## Crystals of space group P4/mbm that contain calcium, calculated density and volume per atom

For 6 crystals of space group P4/mbm that contain calcium, the density and volume per atom given below were calculated with PBE, using VASP 6.6.1. The mean atomic mass is not a result of the calculations. It follows from the chemical formula.

```
crystal,density (g/cm³),volume per atom (Å³),mean atomic mass (u)
Ca,1.332,50.0,40.1
Ca2P3,2.623,21.9,34.6
CaSc2N2,3.853,13.6,31.6
Ca2SiN2,3.374,13.4,27.3
CaLiF3,3.129,11.0,20.8
CaH3,1.058,16.9,10.8
```

A higher mean atomic mass tends to accompany a larger volume per atom, though not in every case. Although Ca2SiN2 has a higher mean atomic mass than CaH3 (27.3 u and 10.8 u), its volume per atom of 13.4 Å³ is smaller than the 16.9 Å³ of CaH3. The volume per atom ranges from 11.0 Å³ for CaLiF3 to 50.0 Å³ for Ca.